## Calculated maximum shift of a host atom and density of states near the Fermi level of iridium vacancies

So far, 12 iridium vacancies have been calculated with PBEsol in VASP, and their maximum shift of a host atom and density of states near the Fermi level are listed in the table.

| crystal | crystal structure | defect | max. shift of a host atom (Å) | DOS within 0.4 eV of the Fermi level (states/eV per atom) |
|---|---|---|---|---|
| PtIr7 | Cmmm | Ir vacancy (site 3 of 4), cell of 31 atoms | 0.050 | 1.036 |
| PtIrMo6 | Pm-3 | Ir vacancy, cell of 31 atoms | 0.064 | 0.984 |
| Ir6Ru | C2/m | Ir vacancy (next to 9 Ir and 3 Ru), cell of 27 atoms | 0.037 | 0.957 |
| ScIr2 | cubic Laves | Ir vacancy, cell of 23 atoms | 0.034 | 0.795 |
| HfIr3 | Cu3Au type | Ir vacancy, cell of 31 atoms | 0.057 | 0.783 |
| YIr2 | cubic Laves | Ir vacancy, cell of 23 atoms | 0.049 | 0.723 |
| IrRuO4 | Cmmm | Ir vacancy, −1.5% biaxial strain in the (100) plane, cell of 23 atoms | 0.178 | 0.546 |
| IrO2 | P4_2/mnm | Ir vacancy, cell of 23 atoms | 0.131 | 0.544 |
| Ir2RuWO8 | Cmm2 | Ir vacancy (site 2 of 2), cell of 23 atoms | 0.285 | 0.456 |
| TiIr2WO8 | Cmm2 | Ir vacancy (site 2 of 2), cell of 23 atoms | 0.313 | 0.396 |
| Zn11Ir2 | I-43m | Ir vacancy, cell of 25 atoms | 0.163 | 0.263 |
| PtIrSi2 | P2_1/m | Ir vacancy, cell of 31 atoms | 0.151 | 0.180 |

Looking across the table, maximum shift of a host atom tends to fall as density of states near the Fermi level rises, although the trend is not strict. For the Ir vacancy in PtIr7 and the Ir vacancy in ScIr2, things go the other way: the Ir vacancy in PtIr7 leads in density of states near the Fermi level with 1.036 states/eV per atom against 0.795 states/eV per atom, but its maximum shift of a host atom is larger, at 0.050 Å compared with 0.034 Å.

The Ir vacancy in PtIrMo6 and the Ir vacancy in YIr2 also go against the tendency. Although the density of states near the Fermi level of the Ir vacancy in PtIrMo6 is higher (0.984 states/eV per atom against 0.723 states/eV per atom), its maximum shift of a host atom of 0.064 Å is larger than the 0.049 Å found for the Ir vacancy in YIr2. Of the crystals listed, 4 contain oxygen. Their mean maximum shift of a host atom is 0.227 Å, while the remaining ones average 0.076 Å.